Below are 10 films that contain carbon. Their work function and density of states near the Fermi level come from calculations with PBEsol in VASP 6.6.1. Before these calculations, the structures had been relaxed with a different method, PBE.

| crystal | crystal structure | film | work function (eV) | DOS within 0.2 eV of the Fermi level (states/eV per atom) |
|---|---|---|---|---|
| ZrHfC2(001) | – | 9 Å, Hf at the surface | 4.13 | 0.169 |
| ZrC(001) | rock salt | 9.4 Å | 4.04 | 0.184 |
| Zr2TiC3(001) | Immm | 9.7 Å | 3.10 | 0.247 |
| Hf3CN2(110) | I4/mmm | 11.4 Å | 2.69 | 0.248 |
| SiGeC(010) | C2/m | 6.9 Å | 4.50 | 0.261 |
| Si6GeC(010) | Cm | 9.3 Å | 4.92 | 0.266 |
| Si6SnC(11-20) | R3m | 11.3 Å | 4.28 | 0.280 |
| ScGaBC2(110) | – | 9 Å, Ga at the surface | 4.97 | 0.342 |
| Ti2NbCN2(10-10) | P-3m1 | 10.6 Å | 3.87 | 0.428 |
| Nb3CN2(010) | Immm | 4.4 Å | 3.29 | 0.572 |

In the table, the density of states near the Fermi level ranges from 0.169 states/eV per atom for ZrHfC2(001) to 0.572 states/eV per atom for Nb3CN2(010). So Nb3CN2(010) has the highest density of states near the Fermi level and ZrHfC2(001) the lowest density of states near the Fermi level. For these crystals, the work function does not follow the density of states near the Fermi level in any clear way. We split the table into two groups. The 3 crystals that contain nitrogen have a mean density of states near the Fermi level of 0.416 states/eV per atom. The others average 0.250 states/eV per atom.